VASP was used with r2SCAN to calculate the net spin moments per atom of the 7 crystals of four elements tabulated below. The calculations use structures previously relaxed with a different method, PBE+U. The column giving mean atomic mass is obtained from each formula and is not an outcome of the calculations.

```
crystal      structure  net moment per atom (μB)  mean atomic mass (u)
LiFePO4           Pnma                     0.000                 22.54
K2MnP2O7       P-42_1m                     0.000                 25.59
SrCa3Fe2O6          Cm                     0.000                 34.63
LaCrSeO6         P-31c                     0.333                 40.65
Cs2Fe3AgF12       C2/m                     0.278                 42.73
SrLa2FeO5       I4/mcm                     0.444                 55.70
NaTl2FeF6        Fm-3m                     0.500                 60.16
```

In most cases, the entries with a larger net spin moment per atom are also those with a higher mean atomic mass. LaCrSeO6 and Cs2Fe3AgF12 go against this tendency. The net spin moment per atom of LaCrSeO6 is larger (0.333 μB compared with 0.278 μB), but its mean atomic mass, at 40.65 u, is lower than the 42.73 u of Cs2Fe3AgF12.